Crystals of space group Pmmm that contain silicon: maximum zone-centre phonon frequency without LO shift, minimum optical phonon frequency and lattice parameter a

For 9 crystals of space group Pmmm that contain silicon, the maximum zone-centre phonon frequency without LO shift, minimum optical phonon frequency and lattice parameter a were calculated with SevenNet-l3i5 using SevenNet, and the results are given below.

| crystal | max. phonon at Γ, no LO shift (cm⁻¹) | min. optical phonon at Γ (cm⁻¹) | a (Å) |
|---|---|---|---|
| CdSiH3F3 | 1090.45 | -643.6 | 3.54 |
| Si3GeO8 | 901.35 | 191.4 | 2.74 |
| HfSiGe2O8 | 881.37 | 83.1 | 2.93 |
| SiGe2SnO8 | 874.40 | 102.1 | 2.94 |
| WSi2PbO8 | 847.26 | -312.9 | 3.03 |
| SiGe2PbO8 | 832.24 | -56.8 | 2.96 |
| Hf2SiGeO8 | 798.34 | 74.4 | 3.02 |
| Ti3NbSi4 | 347.59 | -44.6 | 3.61 |
| Pd2Pt2SiGe | 338.96 | 68.9 | 4.01 |

- Across the table, the minimum optical phonon frequency tends to be lower in crystals whose lattice parameter a is larger.
- Compare Pd2Pt2SiGe and WSi2PbO8: the lattice parameter a is 4.01 Å for Pd2Pt2SiGe and 3.03 Å for WSi2PbO8, while the minimum optical phonon frequency is 68.9 cm⁻¹ and -312.9 cm⁻¹. So the crystal with the larger lattice parameter a here has the higher minimum optical phonon frequency.
- Pd2Pt2SiGe has the largest lattice parameter a, 4.01 Å, while Si3GeO8 has the smallest, 2.74 Å.

The phonon frequencies below follow the usual convention: a negative value marks an imaginary frequency, which means the structure is unstable in this form.